The table lists the ionisation energy, band gap and surface energy of 10 films that contain sodium, calculated with PBE in Quantum ESPRESSO.

| crystal | crystal structure | film | ionisation energy (eV) | band gap (eV) | surface energy (J/m²) |
|---|---|---|---|---|---|
| K2NaCl3(110) | I4/mmm | 6.2 Å | 6.306 | 4.82 | 0.104 |
| Na3BrCl2(11-20) | P-6m2 | 4.0 Å | 6.987 | 4.79 | 0.150 |
| Na5Br4Cl(100) | I4/mmm | 4.2 Å | 6.195 | 3.90 | 0.217 |
| RbNaHI(110) | P4mm | 12.3 Å | 4.685 | 3.14 | 0.067 |
| Na3Ag2Cl5(11-20) | R-3m | 8.1 Å | 5.707 | 2.66 | 0.248 |
| NaTaO3(001) | Pnma | 8.3 Å | 6.106 | 2.34 | 1.098 |
| NaBiTe2(11-20) | R-3m | 9.0 Å | 4.900 | 1.22 | 0.276 |
| Na2LiCo3O6(100) | C2/m | 12.6 Å | 3.112 | 0.64 | 0.692 |
| Na2La2Sb2O(100) | Imm2 | 9.4 Å | 3.152 | 0.40 | 0.520 |
| NaS(10-10) | P-62m | 17.7 Å | 3.756 | 0.35 | 0.432 |

Of all entries, K2NaCl3(110) reaches the largest band gap (4.82 eV) and NaS(10-10) the smallest (0.35 eV). The ionisation energy and the band gap mostly rise together across the table. NaTaO3(001) and RbNaHI(110) run against this tendency: NaTaO3(001) has the higher ionisation energy (6.106 eV against 4.685 eV), yet its band gap is smaller, 2.34 eV against 3.14 eV. Likewise, the ionisation energy of NaS(10-10) is higher than that of Na2LiCo3O6(100), 3.756 eV against 3.112 eV, yet the band gap of NaS(10-10) is smaller, 0.35 eV against 0.64 eV. A mean band gap of 4.04 eV holds for the 4 crystals that contain chlorine. The remaining ones average 1.35 eV.